The band gap and linear thermal expansion coefficient at 300 K of crystals that contain magnesium

Here we compare 10 crystals that contain magnesium. For each, the table gives the band gap and linear thermal expansion coefficient at 300 K. These were calculated with PBEsol, using VASP.

```
crystal             structure  band gap (eV)  linear thermal expansion at 300 K (×10⁻⁶/K)
Na5Mg                   P-62m            0.0                                        48.10
Mg5Cd                   P-62m            0.0                                        24.24
K4Mg4SbP3                I4mm            1.5                                        21.06
Mg4AgAu3                Im-3m            0.0                                        19.29
RbMgF3       cubic perovskite            7.2                                        19.15
Mg3Bi2                  P-3m1            0.0                                        18.62
Mg8Si3Sn                Pm-3m            0.0                                        14.55
Ba2Mg4BiAs3                Cm            0.6                                        13.31
MgSc3B8                P6/mmm            0.0                                         6.08
MgCd3Te4                P-4m2            1.0                                         4.98
```

For these crystals, the linear thermal expansion coefficient at 300 K and the band gap appear unrelated. Mg4AgAu3 and RbMgF3 are a useful pair. They share nearly the same linear thermal expansion coefficient at 300 K (19.29 ×10⁻⁶/K and 19.15 ×10⁻⁶/K). Yet their band gap is clearly different (0.0 eV and 7.2 eV).